Set out below are the effective electron mass, heat capacity at 300 K and Poisson's ratio of 8 crystals that contain selenium. Every value was calculated with VASP, using PBEsol.

| crystal | structure | electron mass (mₑ) | isobaric heat capacity at 300 K (J/(K·mol of atoms)) | Poisson's ratio |
|---|---|---|---|---|
| SnPbSeS | R3m | 0.392 | 25.4 | 0.263 |
| ZnCdTeSe | R3m | 0.067 | 24.2 | 0.336 |
| Cd4TeSe3 | P-43m | 0.043 | 24.2 | 0.364 |
| Cd4Se3S | Cm | 0.066 | 23.9 | 0.372 |
| Ca4SeS3 | Pm-3m | 0.389 | 23.7 | 0.224 |
| AlGaCu2Se4 | I-4 | 0.073 | 23.4 | 0.316 |
| Zn2SeS | P-4m2 | 0.129 | 23.2 | 0.309 |
| Li8Se3S | Pm-3m | 0.370 | 22.0 | 0.194 |

There is a general tendency for the Poisson's ratio to be lower in those crystals whose effective electron mass is larger. Compare SnPbSeS with Li8Se3S. With 0.392 mₑ against 0.370 mₑ, SnPbSeS has a larger effective electron mass, yet its Poisson's ratio of 0.263 is higher than the 0.194 of Li8Se3S. The 3 crystals that contain cadmium have a mean effective electron mass of 0.059 mₑ, the remainder one of 0.271 mₑ. Not all of these crystals need be obtainable in practice, and calculations of this sort cannot settle the matter. Some exist only on paper.